**Crystals of two elements: densities of states near the Fermi level**

We calculated the densities of states near the Fermi level of 11 crystals of two elements with vdW-DF3-opt2, using Quantum ESPRESSO 7.5, and collected the results in the table below. Before the calculations, each structure was relaxed with r2SCAN. The mean atomic mass is not a calculated result. It follows from the formula.

| crystal | structure | mean atomic mass (u) | DOS within 0.2 eV of the Fermi level (states/eV per atom) |
|---|---|---|---|
| TaIr3 | P6_3/mmc | 189 | 0.378 |
| Nb4N3 | I4/mmm | 59 | 0.404 |
| TaPd3 | P6_3/mmc | 125 | 0.486 |
| TaNi3 | P6_3/mmc | 89 | 0.507 |
| Ni3Sn | P6_3/mmc | 74 | 0.579 |
| Sc3N2 | R-3m | 33 | 0.611 |
| Pt4B | R-3m | 158 | 0.653 |
| Y3N2 | R-3m | 59 | 0.662 |
| Pd4Mo | I4/m | 104 | 0.835 |
| TaRu3 | P6_3/mmc | 121 | 1.255 |
| Cr3Rh | Pm-3n | 65 | 1.625 |

Cr3Rh has the highest density of states near the Fermi level in the table, at 1.625 states/eV per atom. TaIr3 has the lowest density of states near the Fermi level, at 0.378 states/eV per atom. Knowing the mean atomic mass of a crystal in this table says little about its density of states near the Fermi level.